Below are the ionisation energy, band gap and surface energy of 10 films that contain cadmium. We calculated them with PBEsol, using SIESTA.

| crystal | crystal structure | film | ionisation energy (eV) | band gap (eV) | surface energy (J/m²) |
|---|---|---|---|---|---|
| MgCd2S3(11-20) | P3m1 | 4.1 Å | 6.27 | 2.78 | 0.468 |
| MgCdS2(11-20) | P3m1 | 8.2 Å | 6.31 | 2.62 | 0.533 |
| Cd2SeS(11-20) | P3m1 | 4.2 Å | 5.95 | 2.55 | 0.364 |
| ZnCdSeS(11-20) | P3m1 | 6.1 Å | 6.06 | 2.38 | 0.448 |
| CdTe(10-10) | wurtzite | 4.0 Å | 5.38 | 2.00 | 0.261 |
| CdS(110) | zinc blende | 12.5 Å | 6.06 | 1.65 | 0.470 |
| CdHgS2(11-20) | R3m | 6.2 Å | 5.54 | 1.53 | 0.455 |
| MgZnCdO3(11-20) | P3m1 | 4.6 Å | 5.27 | 1.14 | 1.774 |
| ZnCdO2(11-20) | P3m1 | 13.5 Å | 5.50 | 0.60 | 0.887 |
| CdGeN2(11-20) | P3m1 | 6.6 Å | 5.09 | 0.26 | 0.809 |

On the whole, a crystal with a larger band gap also has a higher ionisation energy. This is a tendency, not a law. Compare CdTe(10-10) and CdHgS2(11-20). CdTe(10-10) has the larger band gap, 2.00 eV against 1.53 eV. But its ionisation energy, 5.38 eV, is lower than the 5.54 eV of CdHgS2(11-20). Split the table in two. The 6 crystals that contain sulfur have a mean band gap of 2.25 eV. The others have a mean of 1.00 eV.